The table brings together 11 crystals that contain tellurium and their band gap and density, every figure the result of a calculation with optB88-vdW, run in VASP 6.6.1.

| crystal | band gap (eV) | density (g/cm³) |
|---|---|---|
| MgTe (P4_2/mnm) | 2.4 | 3.567 |
| BTe (R-3m) | 1.4 | 5.439 |
| MgCdTe2 (P-4m2) | 1.3 | 4.666 |
| LiGaTe2 (P-4m2) | 0.6 | 4.600 |
| Ga2TeSe (Pm) | 0.3 | 5.056 |
| GaTe (Cm) | 0.2 | 5.234 |
| Cd2TeS (R3m) | 0.0 | 5.213 |
| NiTe (NiAs type) | 0.0 | 8.230 |
| Cu2HgGeTe2S2 (Fmm2) | 0.0 | 5.996 |
| Sn4TeSeS2 (C2/m) | 0.0 | 5.627 |
| TiTe (WC type) | 0.0 | 6.778 |

A larger band gap tends to go with a lower density in this table. The comparison of BTe with Ga2TeSe goes against the trend. With 1.4 eV to 0.3 eV, BTe has the larger band gap, but with 5.439 g/cm³ to 5.056 g/cm³, its density is the higher of the two. Those 3 crystals that contain sulfur come out at 0.0 eV for the mean band gap, and the remaining crystals at 0.8 eV.